The following table gathers the volume per atom and density of 17 crystals of four elements. All values come from calculations with SevenNet-0+D3(BJ), carried out in SevenNet.

| crystal | structure | volume per atom (Å³) | density (g/cm³) |
|---|---|---|---|
| Ti2Si3SnO12 | P1 | 15.4 | 2.9 |
| RbKNiO2 | Cmcm | 21.1 | 3.4 |
| NaMgHBr2 | P2/m | 20.2 | 3.4 |
| Cs3Na3Br2O2 | Fmmm | 28.7 | 3.8 |
| Al2GaAs2P | P3m1 | 21.9 | 3.9 |
| BaMgS2O7 | Ama2 | 12.6 | 4.1 |
| Mg2Zr3TiO10 | Cm | 13.1 | 4.2 |
| CsLiMn3O6 | C2 | 13.6 | 4.5 |
| HfTiN2Cl2 | P2_1/m | 17.8 | 5.1 |
| GaIn6As6P | Imm2 | 27.1 | 5.4 |
| Cu2HgGeS4 | I-42m | 19.7 | 5.6 |
| ZrHfTi2O8 | Pmmm | 11.7 | 5.8 |
| Cu2BiSbS4 | P2_1/m | 20.5 | 5.9 |
| PrBiSe2Cl2 | P4mm | 25.0 | 6.4 |
| La2YTaO7 | Cmmm | 14.7 | 6.8 |
| BaSrHf2O6 | Amm2 | 14.3 | 7.9 |
| ZrGePb2O6 | Amm2 | 14.0 | 8.0 |

The volume per atom is largest for Cs3Na3Br2O2, where it reaches 28.7 Å³, and smallest for ZrHfTi2O8, where it comes to 11.7 Å³. In this table, the density and the volume per atom show no clear relation to each other. Density follows directly from two quantities, the mean atomic mass and the volume per atom: it is the first divided by the second. Taking the mass in u and the volume in Å³, we multiply by 1.6605 to obtain g/cm³. The 3 crystals that contain zirconium have a mean volume per atom of 12.9 Å³, while the remaining ones average 19.5 Å³. With 5.8 g/cm³ and 5.9 g/cm³, ZrHfTi2O8 and Cu2BiSbS4 hardly differ in density, and yet the volume per atom of ZrHfTi2O8, 11.7 Å³, is clearly distinct from that of Cu2BiSbS4, 20.5 Å³. Calculations of this kind do not tell us whether all of these crystals can actually be made, and some of them exist only on paper.